## Volume per atom and formation energy of crystals of space group R3

The table lists 12 crystals of space group R3 together with their volume per atom and formation energy, as calculated with PBE in VASP.

```
crystal      volume per atom (Å³)  formation energy (eV/atom)
LuScAl2O6                    10.7                      −3.245
Li4TaNb3O12                  10.9                      −2.643
LiTaO3                       11.9                      −2.601
LiNbTeO6                     11.7                      −1.845
MgCdW2O6                     11.8                      −1.717
TiFe2BiO6                    11.8                      −1.675
Cs4DyV3S9                    29.3                      −1.448
Ag6MoSiO8                    15.8                      −1.049
Li2HfWSe6                    22.5                      −0.724
Pd4TeS7                      18.7                      −0.186
Pt4Pb7Sb                     26.2                      −0.176
Ru4SiPb3                     18.1                       0.344
```

The volume per atom ranges from 10.7 Å³ for LuScAl2O6 up to 29.3 Å³ for Cs4DyV3S9. Where the formation energy is higher, the volume per atom is usually larger too. Ru4SiPb3 and Cs4DyV3S9 go against this. The formation energy of Ru4SiPb3 is higher (0.344 eV/atom versus −1.448 eV/atom), but its volume per atom, 18.1 Å³, is smaller than the 29.3 Å³ of Cs4DyV3S9. For the 7 crystals that contain oxygen, the volume per atom comes to 12.1 Å³ on average, against 23.0 Å³ for the remaining ones.